Formation energy and mean nearest-neighbour distance computed for crystals with the Heusler structure that contain palladium

For 9 crystals with the Heusler structure that contain palladium, the formation energy and mean nearest-neighbour distance were calculated at the PET-OMAD-S level using UPET 0.3.1. The results are collected in the following table.

```
crystal	formation energy (eV/atom)	mean nearest-neighbour distance (Å)
ZnCu2Pd	-0.182	2.5431
ScInPd2	-0.857	2.8070
YPd2Pb	-0.706	2.9358
HfInPd2	-0.717	2.8169
MgZnPd2	-0.642	2.6589
TiZnPd2	-0.602	2.6573
TiAgPd2	-0.369	2.7088
TiPd2Ir	-0.240	2.6742
ZrAlPd2	-0.824	2.7637
```

A higher formation energy mostly goes with a smaller mean nearest-neighbour distance in this table. An exception: YPd2Pb has a higher formation energy than ScInPd2 (-0.706 eV/atom and -0.857 eV/atom), but the mean nearest-neighbour distance of YPd2Pb, 2.9358 Å, is larger than that of ScInPd2, 2.8070 Å. A further exception is TiAgPd2. Its formation energy is higher than that of MgZnPd2 (-0.369 eV/atom against -0.642 eV/atom), yet its mean nearest-neighbour distance is larger (2.7088 Å against 2.6589 Å). The mean nearest-neighbour distance ranges from 2.5431 Å for ZnCu2Pd to 2.9358 Å for YPd2Pb.